This table collects SevenNet-l3i5 results for the elastic constant C12, elastic constant C44, estimated Vickers hardness and longitudinal speed of sound of 7 crystals of space group P3m1 that contain nitrogen. I performed the calculations with SevenNet.

```
crystal     C12 (GPa)  C44 (GPa)  estimated Vickers hardness (GPa)  longitudinal speed of sound (km/s)
Ga2InAs2N          56         15                                 2                                3.79
In3AsN2            69         21                                 4                                4.41
GaAlN2            128         91                                16                                8.30
Al2GaB3N6         238         94                                10                                8.91
Al2Ga4P3N3         68         45                                 6                                6.04
InAlN2            110         59                                10                                6.73
GaInN2            105         55                                10                                5.96
```

In general, the elastic constant C12 is higher where the elastic constant C44 is higher, although the trend is not strict. An exception is found for Al2Ga4P3N3 and In3AsN2: the elastic constant C44 of Al2Ga4P3N3 is higher (45 GPa against 21 GPa), yet its elastic constant C12 is lower (68 GPa against 69 GPa). I find a mean elastic constant C12 of 85 GPa for the 4 crystals that contain indium, and of 145 GPa for all others. The elastic constant C12 ranges from 56 GPa for Ga2InAs2N to 238 GPa for Al2GaB3N6.